**Computed distance to the site's neighbours, maximum gap near the Fermi level and change in volume per atom for aluminium-doped crystals**

The table lists distance to the site's neighbours, maximum gap near the Fermi level and change in volume per atom for 10 aluminium-doped crystals. We compute all values with r2SCAN in VASP 6.6.1.

```
crystal    crystal structure                      defect  mean distance to neighbours (Å)  max. gap near the Fermi level (eV)  change in volume (%)
ZrPdSn          half-Heusler  Al-doped, cell of 24 atoms                            2.693                                 0.6                 -0.71
Sn4Se3S5                 R3m  Al-doped, cell of 24 atoms                            2.530                                 0.7                 -2.30
MgSnAs2                I-42d  Al-doped, cell of 32 atoms                            2.489                                 0.8                 -0.23
Cd3HgS4                P-43m  Al-doped, cell of 32 atoms                            2.289                                 1.2                 -0.76
NaH                rock salt  Al-doped, cell of 32 atoms                            2.506                                 1.9                  4.07
Mg3Zn5Te8               Pmm2  Al-doped, cell of 32 atoms                            2.689                                 1.9                  1.09
Zn2SeS                  P3m1  Al-doped, cell of 36 atoms                            2.365                                 2.1                  1.05
YAuO2               P6_3/mmc  Al-doped, cell of 32 atoms                            1.990                                 2.2                 -4.51
ZnS                   P6_3mc  Al-doped, cell of 36 atoms                            2.278                                 2.6                  1.10
MgScGaO4                 R3m  Al-doped, cell of 28 atoms                            1.797                                 3.5                  0.19
```

We see a general tendency for a larger maximum gap near the Fermi level to go with a smaller distance to the site's neighbours. Compare Al-doped Mg3Zn5Te8 with Al-doped MgSnAs2: the maximum gap near the Fermi level of Al-doped Mg3Zn5Te8 is larger (1.9 eV against 0.8 eV), and still its distance to the site's neighbours is larger, at 2.689 Å against 2.489 Å.